### On the elastic constant C13, elastic constant C12 and mean nearest-neighbour distance of crystals of three elements

Using UPET with PET-OMAD-S, we computed elastic constant C13, elastic constant C12 and mean nearest-neighbour distance for 13 crystals of three elements. The values follow.

```
crystal   structure  C13 (GPa)  C12 (GPa)  mean nearest-neighbour distance (Å)
InBiTe         P3m1         37       36.9                                 3.07
SnPb4Se5     I4/mmm         10       57.2                                 3.02
Cd3HgTe4      P-4m2         35       24.3                                 2.81
Cd2TeSe       P-4m2         39       27.2                                 2.69
HgZnTe2        P3m1         28       35.3                                 2.68
AlGa4Sb5      I-4m2         36       19.0                                 2.65
Cu2AgPt      P4/mmm        154       57.0                                 2.60
LiZn2Al2     P4/nmm         39       69.4                                 2.58
SiGe2Pb       I-42d         43       42.1                                 2.49
ZrNbB4       P6/mmm        142       58.3                                 2.03
W5MoN6         P3m1        249      204.3                                 1.98
SiSn3C6         R3m         43      113.8                                 1.87
InBN2         P-4m2        146       71.2                                 1.78
```

Crystals whose mean nearest-neighbour distance is larger tend to have a lower elastic constant C13. This does not hold for Cu2AgPt and SiSn3C6. Although Cu2AgPt has the larger mean nearest-neighbour distance (2.60 Å against 1.87 Å), its elastic constant C13 of 154 GPa is higher than the 43 GPa of SiSn3C6.

InBiTe shows the largest mean nearest-neighbour distance here (3.07 Å), while InBN2 shows the smallest (1.78 Å). Similar mean nearest-neighbour distance, different elastic constant C13: AlGa4Sb5 has 2.65 Å and 36 GPa, Cu2AgPt has 2.60 Å and 154 GPa.